Worked example: band gap and electron affinity of films with (010) faces

For 6 films with (010) faces, the band gap and electron affinity are given in the following table. The values were obtained from calculations with RPBE in Quantum ESPRESSO 7.5. Before these calculations, the crystal structures had been relaxed with PBE.

```
crystal,crystal structure,film,band gap (eV),electron affinity (eV)
LiBC5(010),Amm2,11.5 Å,0.32,4.841
TaNbSe3(010),P2_1/m,5.2 Å,0.41,4.160
Cs3RbAg2Au6Se6(010),–,"11 Å, Ag at the surface",1.09,3.362
Lu2YSc3In3N9(010),–,"7 Å, Lu at the surface",1.25,2.639
YScInN3(010),–,"7 Å, Y at the surface",1.26,2.473
CsRbAu2Se2(010),–,"11 Å, Rb at the surface",1.61,2.300
```

The smallest electron affinity in this set, 2.300 eV, belongs to CsRbAu2Se2(010), and the largest electron affinity, 4.841 eV, belongs to LiBC5(010). When the table is sorted by band gap, the crystals stand in exactly the opposite order to the one found when it is sorted by electron affinity.